For 12 crystals of space group Pnma, the density and mean nearest-neighbour distance were calculated with r2SCAN+SOC using the unnamed code. The results are tabulated below.

```
crystal,density (g/cm³),mean nearest-neighbour distance (Å)
IrGe,14.064,2.4800
PdGe,9.217,2.4942
ThSi,8.879,2.8406
TlAgSe,8.788,2.8538
PbF2,8.473,2.4028
ThTe2,8.427,3.2124
ThSe2,8.372,2.9900
NiGe,8.201,2.3244
RuSi,7.985,2.4364
BaPb2,7.960,3.2750
Al2Ru,6.197,2.5596
BaSi2,3.628,2.7322
```

Across the entries, the mean nearest-neighbour distance and the density varied without a clear pattern between them. IrGe and PdGe had nearly the same mean nearest-neighbour distance (2.4800 Å and 2.4942 Å) but clearly different densities (14.064 g/cm³ and 9.217 g/cm³). Across the table, the mean nearest-neighbour distance ranged from 2.3244 Å for NiGe to 3.2750 Å for BaPb2.